Calculated surface energy and mean nearest-neighbour distance of films that contain nickel

Below are calculated values of surface energy and mean nearest-neighbour distance for 8 films that contain nickel. The calculations used SevenNet-l3i5 in SevenNet.

| crystal | crystal structure | film | surface energy (J/m²) | mean nearest-neighbour distance (Å) |
|---|---|---|---|---|
| NiPtSiGe(010) | P2_1/m | 5.3 Å | 1.2 | 2.3357 |
| NiPtSi(110) | half-Heusler | 9.8 Å | 1.3 | 2.3525 |
| NiRuSi2(110) | P4/mmm | 8.2 Å | 1.1 | 2.3950 |
| Ni2Cu2Ru(001) | C2/m | 8.1 Å | 1.8 | 2.4459 |
| FeNi3(100) | Pmmn | 6.0 Å | 2.2 | 2.4520 |
| Fe5Ni(010) | Cmmm | 6.0 Å | 2.4 | 2.4612 |
| NiCu6(001) | C2/m | 7.6 Å | 1.6 | 2.4696 |
| CoNiRu2(110) | Pmmm | 4.2 Å | 2.0 | 2.5117 |

The surface energy is highest for Fe5Ni(010), with 2.4 J/m². It is lowest for NiRuSi2(110), with 1.1 J/m². The surface energy and the mean nearest-neighbour distance tend to rise together. Some crystals do not follow this. Compare FeNi3(100) with NiCu6(001). The surface energy of FeNi3(100) is higher, at 2.2 J/m² versus 1.6 J/m². Its mean nearest-neighbour distance, at 2.4520 Å versus 2.4696 Å, is smaller all the same. Fe5Ni(010) too goes against the tendency when set beside CoNiRu2(110). It has the higher surface energy of the two, 2.4 J/m² compared with 2.0 J/m² for CoNiRu2(110). Its mean nearest-neighbour distance, 2.4612 Å, is smaller than the 2.5117 Å found for CoNiRu2(110).